### Minimum direct gap and lattice parameter a of crystals of space group P-4m2 that contain nitrogen

For 6 crystals of space group P-4m2 that contain nitrogen I calculated the minimum direct gap and lattice parameter a with PBE+D3(BJ), running the calculations in CP2K. The table lists the results. The mean atomic mass follows from the chemical formula alone, so it is not a computed result.

```
crystal  minimum direct gap (eV)  a (Å)  mean atomic mass (u)
AlBN2                       3.14   2.79                  16.5
B2PN                        0.54   2.89                  16.7
GaAl3N4                     3.41   3.12                  25.8
InAlN2                      1.13   3.31                  42.5
Ga2PN                       0.49   3.57                  46.1
GaInN2                      0.22   3.37                  53.1
```

Most crystals with a larger lattice parameter a also come out with a higher mean atomic mass. This does not hold for Ga2PN and GaInN2: Ga2PN has the larger lattice parameter a of the two, 3.57 Å against 3.37 Å, and still the lower mean atomic mass, 46.1 u against 53.1 u. The mean lattice parameter a comes to 3.35 Å over the 3 crystals that contain gallium, and to 3.00 Å over all others. I find the largest lattice parameter a for Ga2PN (3.57 Å) and the smallest lattice parameter a for AlBN2 (2.79 Å).